### Table of band gap and ionisation energy for films with (11-20) faces

The table below lists the band gap and ionisation energy of 12 films with (11-20) faces, all calculated with PBE0@PBE in GPAW 26.7.0. The crystal structures were relaxed with PBE beforehand.

```json
[
  {"crystal": "AlGaInP3(11-20)", "crystal structure": "P3m1", "film": "6.0 Å", "band gap (eV)": 1.97, "ionisation energy (eV)": 6.276},
  {"crystal": "ZnCdTe2(11-20)", "crystal structure": "R3m", "film": "6.8 Å", "band gap (eV)": 2.99, "ionisation energy (eV)": 6.130},
  {"crystal": "SnPbTeSe(11-20)", "crystal structure": "R3m", "film": "4.5 Å", "band gap (eV)": 2.36, "ionisation energy (eV)": 5.415},
  {"crystal": "SiC(11-20)", "crystal structure": "wurtzite", "film": "7.7 Å, H-capped", "band gap (eV)": 4.74, "ionisation energy (eV)": 6.139},
  {"crystal": "AlGaO3(11-20)", "crystal structure": "R-3", "film": "4.9 Å", "band gap (eV)": 4.42, "ionisation energy (eV)": 8.505},
  {"crystal": "Al3As2P(11-20)", "crystal structure": "P3m1", "film": "4.0 Å", "band gap (eV)": 3.47, "ionisation energy (eV)": 6.571},
  {"crystal": "BaMg2P2(11-20)", "crystal structure": "P-3m1", "film": "8.8 Å", "band gap (eV)": 2.85, "ionisation energy (eV)": 4.864},
  {"crystal": "HfAlN2F(11-20)", "crystal structure": "P-6m2", "film": "11.6 Å", "band gap (eV)": 2.45, "ionisation energy (eV)": 5.150},
  {"crystal": "YAlO3(11-20)", "crystal structure": "R-3c", "film": "5.3 Å", "band gap (eV)": 6.28, "ionisation energy (eV)": 7.913},
  {"crystal": "AlGaB2N4(11-20)", "crystal structure": "P3m1", "film": "4.3 Å", "band gap (eV)": 3.53, "ionisation energy (eV)": 6.254},
  {"crystal": "LiTaO3(11-20)", "crystal structure": "R3c", "film": "5.2 Å", "band gap (eV)": 6.31, "ionisation energy (eV)": 7.899},
  {"crystal": "MgPbSeS(11-20)", "crystal structure": "R3m", "film": "4.0 Å", "band gap (eV)": 4.02, "ionisation energy (eV)": 6.300}
]
```

LiTaO3(11-20) has the largest band gap in the table at 6.31 eV, and AlGaInP3(11-20) the smallest at 1.97 eV. There is a rough trend. A larger band gap usually comes with a higher ionisation energy.

Compare SiC(11-20) and Al3As2P(11-20): SiC(11-20) has a band gap of 4.74 eV and Al3As2P(11-20) one of 3.47 eV, so SiC(11-20) has the larger band gap. Its ionisation energy is lower, though: 6.139 eV for SiC(11-20), 6.571 eV for Al3As2P(11-20). A further exception: ZnCdTe2(11-20) has a larger band gap than AlGaInP3(11-20) (2.99 eV and 1.97 eV), and still its ionisation energy of 6.130 eV is lower than the 6.276 eV of AlGaInP3(11-20). Splitting the table: 3 crystals contain oxygen, and their mean band gap is 5.67 eV, against 3.15 eV for the remaining ones.